### Table of extinction coefficient at 193 nm, bulk modulus and formation energy for crystals that contain germanium

We calculated the extinction coefficient at 193 nm, bulk modulus and formation energy of 20 crystals that contain germanium with PBEsol, using VASP 6.6.1, and collected the results in this table. Some of these crystals exist only on paper, and calculations of this kind can't say whether all of them can be made.

| crystal | structure | extinction coefficient at 193 nm | bulk modulus (GPa) | formation energy (eV/atom) |
|---|---|---|---|---|
| MoSiGe | P3_212 | 3.653 | 200.1 | -0.3564 |
| Cu2HgGeTe4 | I-42m | 2.096 | 53.7 | -0.0868 |
| Sr2SiGeO6 | Pmma | 0.259 | 198.8 | -2.6270 |
| Fe2CoGe | F-43m | 1.862 | 225.7 | -0.2055 |
| GeSnO3 | cubic perovskite | 1.315 | 169.2 | -1.0876 |
| CuGeP2 | I-42d | 2.430 | 93.5 | -0.0519 |
| SrGeO3 | cubic perovskite | 0.562 | 179.4 | -2.3517 |
| ZrGeO3 | cubic perovskite | 1.578 | 171.3 | -2.1239 |
| ZnCu2GeSe4 | I-42m | 2.186 | 69.6 | -0.3380 |
| Zn4SiGeO8 | I-4 | 0.445 | 130.1 | -1.8558 |
| ZnGeO3 | R-3 | 0.707 | 185.6 | -1.6801 |
| CdGeP2 | I-42d | 2.517 | 73.4 | -0.0910 |
| ZnCu2GeS4 | I-42m | 1.944 | 85.8 | -0.4862 |
| Sr2SiGeO6 | P4/mmm | 0.211 | 199.1 | -2.6301 |
| Zn2GeO4 | I-42d | 0.483 | 113.3 | -1.6214 |
| TiGeO3 | cubic perovskite | 2.361 | 196.8 | -2.0986 |
| SiGe6O8 | F-43m | 1.212 | 41.0 | -1.5387 |
| MgGeP2 | I-42d | 2.554 | 68.7 | -0.2948 |
| Ge3Te2Se | I4/mmm | 2.093 | 58.9 | -0.1155 |
| HfGeO3 | cubic perovskite | 1.565 | 183.7 | -2.2452 |

The extinction coefficient at 193 nm ranges from 0.211 for Sr2SiGeO6 (P4/mmm) up to 3.653 for MoSiGe. In most cases, the crystals with a higher extinction coefficient at 193 nm also show a higher formation energy. Compare MoSiGe with Cu2HgGeTe4. Although the extinction coefficient at 193 nm of MoSiGe is higher (3.653 against 2.096), its formation energy is lower, at -0.3564 eV/atom against -0.0868 eV/atom. The 3 crystals that contain strontium have a mean extinction coefficient at 193 nm of 0.344, the others one of 1.824.